Here we report calculated change in volume per atom and distance to the site's neighbours for 13 point defects in crystals that contain lanthanum. All values come from MACE-MPA-0 calculations run in MACE 0.3.16.

| crystal | crystal structure | defect | change in volume (%) | mean distance to neighbours (Å) |
|---|---|---|---|---|
| La2O3 | P-3m1 | Ge-doped, cell of 30 atoms | 4.77 | 2.9414 |
| LaTeCl | P4/nmm | 12.5% Ba | 2.89 | 3.3609 |
| CaLaAlO4 | I4mm | Zn-doped, cell of 35 atoms | 2.25 | 1.9991 |
| La2In8Co | P4/mmm | 6.25% Pb | 0.76 | 3.3930 |
| La2MgGeO6 | R-3 | Ga-doped, cell of 70 atoms | 0.58 | 1.9945 |
| Ba2LaAg3O7 | Pmmm | 14.3% N | 0.38 | 2.0244 |
| La2Hf2O7 | Fd-3m | N-doped, cell of 44 atoms | 0.30 | 2.3049 |
| LaTaO4 | Cmc2_1 | Nb-doped, cell of 24 atoms | 0.23 | 2.0204 |
| La2MgMnO6 | R-3 | Cu-doped, cell of 40 atoms | −0.05 | 2.0610 |
| LaTiSi2 | Pmc2_1 | 25% Nb | −0.08 | 2.6792 |
| LaNiIrAs2 | P4/nmm | Co-doped, cell of 30 atoms | −0.08 | 2.4513 |
| LaB6 | Pm-3m | Nd-doped, cell of 28 atoms | −0.35 | 3.0644 |
| Li4La2InTl | R-3m | Si-doped, cell of 32 atoms | −1.62 | 3.0379 |

Comparing the distance to the site's neighbours with the change in volume per atom, no clear trend emerges across these crystals. The 7 crystals that contain oxygen have a mean distance to the site's neighbours of 2.1922 Å, compared with 2.9978 Å for the rest.